The entries of the following table give the volume per atom and density of 9 crystals of two elements, as computed with PBEsol in GPAW. Unlike the other columns, the mean atomic mass does not come from the calculations. It is fixed by the formula of each crystal.

| crystal | structure | volume per atom (Å³) | mean atomic mass (u) | density (g/cm³) |
|---|---|---|---|---|
| CuAu | Amm2 | 15.335 | 130 | 14.1 |
| PtMo3 | Pm-3n | 15.218 | 121 | 13.2 |
| Nb3Sn | Cu3Au type | 18.126 | 99 | 9.1 |
| In2Ag | C2/m | 21.577 | 113 | 8.7 |
| CoGe | P-3m1 | 13.766 | 66 | 7.9 |
| TiZn | WC type | 15.008 | 57 | 6.3 |
| InP | P4/nmm | 21.206 | 73 | 5.7 |
| MnO2 | rutile | 9.136 | 29 | 5.3 |
| Si3Sn | Fm-3m | 17.574 | 51 | 4.8 |

The two ends of the range in density are marked by CuAu, with 14.1 g/cm³, and by Si3Sn, with 4.8 g/cm³. In these crystals, a higher mean atomic mass generally goes along with a higher density. The trend does not hold for every pair. For In2Ag the mean atomic mass is 113 u, higher than the 99 u of Nb3Sn, but the density of In2Ag is 8.7 g/cm³, which is lower than the 9.1 g/cm³ found for Nb3Sn. Although the atoms of In2Ag are heavier than those of Nb3Sn, In2Ag is the less dense of the two. This is because its volume per atom is larger, 21.577 Å³ compared with 18.126 Å³, and density is mean atomic mass divided by volume per atom.